**Calculated band gaps for crystals of space group R3**

Here we list band gaps for 16 crystals of space group R3. The calculations used vdW-DF-cx and were run in SIESTA 5.4.2. Before these calculations, all structures had been relaxed with PBE. Mean atomic mass comes from the chemical formula, not from the calculations.

```
crystal         mean atomic mass (u)  band gap (eV)
Ba3MgZn2B3O9F3                  38.1          3.897
ZnCuSn2O6                       46.2          0.000
GaIn2BiO6                       60.4          1.955
MgZn5O6                         37.3          1.217
Ba3Mg2ZnB3O9F3                  36.2          4.056
LaSc2GaO6                       39.5          4.282
Mn3CoSi4                        42.0          0.000
ZnCdSn2O6                       51.1          0.995
AlGaIn2O6                       42.2          1.866
TiFe3O6                         31.1          0.000
Ru4Si3Ge                        70.1          0.170
YGaIn2O6                        48.4          1.927
ScGaIn2O6                       44.0          2.162
LuGaIn2O6                       57.0          1.838
In3BiO6                         64.9          1.696
GaIn3O6                         51.0          1.077
```

The mean atomic mass does not follow the band gap in any clear way in these data. For the 3 crystals that contain magnesium, the band gap averages 3.057 eV. For the remaining crystals it averages 1.382 eV.